Crystals of space group Cm that contain nitrogen, calculated density, mean nearest-neighbour distance and formation energy

11 crystals of space group Cm that contain nitrogen. Columns: density, mean nearest-neighbour distance and formation energy. Values calculated with PET-MAD-S 1.6, run in UPET.

| crystal | density (g/cm³) | mean nearest-neighbour distance (Å) | formation energy (eV/atom) |
|---|---|---|---|
| AlB3P2N2 | 3.1 | 1.75 | -0.50 |
| ScAl3N4 | 3.3 | 1.91 | -1.64 |
| ScAl6InN8 | 3.9 | 1.91 | -1.41 |
| ScAl2N3 | 3.4 | 1.92 | -1.68 |
| Ga5InN6 | 6.3 | 1.96 | -0.55 |
| Nb2V2N5 | 6.4 | 2.01 | -1.18 |
| AlGa3Sb2N2 | 5.7 | 2.12 | -0.11 |
| ZrHfTi2N4 | 8.1 | 2.16 | -1.94 |
| W2MoN3 | 13.8 | 2.16 | -0.28 |
| Al4Ga2As3P2N | 3.8 | 2.24 | -0.54 |
| Zr4HfC2N3 | 8.1 | 2.29 | -1.68 |

Zr4HfC2N3 has the largest mean nearest-neighbour distance in the table, 2.29 Å. AlB3P2N2 has the smallest, 1.75 Å. Where the mean nearest-neighbour distance is larger, the density is mostly higher too. Al4Ga2As3P2N vs Nb2V2N5: the mean nearest-neighbour distance of Al4Ga2As3P2N is larger (2.24 Å vs 2.01 Å), its density lower (3.8 g/cm³ vs 6.4 g/cm³). Contrary to the trend.